**How crystals of space group I-42m that contain sulfur compare in mean nearest-neighbour distance, density and lattice parameter c**

For 7 crystals of space group I-42m that contain sulfur, the mean nearest-neighbour distance, density and lattice parameter c were calculated with PET-MAD-S 1.6+D3(BJ) in UPET 0.3.1, and the table gathers the results. Mean atomic masses are fixed by the formula alone and are not outputs of the calculations.

| crystal | mean nearest-neighbour distance (Å) | density (g/cm³) | c (Å) | mean atomic mass (u) |
|---|---|---|---|---|
| GaCd2AgS4 | 2.374 | 4.784 | 10.8919 | 66.3 |
| GaCd2AuS4 | 2.371 | 5.630 | 10.9798 | 77.5 |
| GaInAg2S4 | 2.371 | 4.863 | 12.1382 | 66.1 |
| GaInAu2S4 | 2.369 | 6.612 | 11.8409 | 88.3 |
| GaInCu2S4 | 2.311 | 4.676 | 10.7359 | 55.0 |
| HfZnCu2S4 | 2.307 | 5.360 | 10.5266 | 62.4 |
| Zn2GeS4 | 2.250 | 3.783 | 9.8829 | 47.4 |

A higher mean atomic mass generally goes with a larger lattice parameter c here, although individual crystals may not follow it. The rule does not hold for every pair. GaCd2AuS4 has a higher mean atomic mass than GaInAg2S4 (77.5 u against 66.1 u), yet a smaller lattice parameter c (10.9798 Å against 12.1382 Å). No other crystal in the table reaches the lattice parameter c of GaInAg2S4, 12.1382 Å, and none falls below that of Zn2GeS4, 9.8829 Å.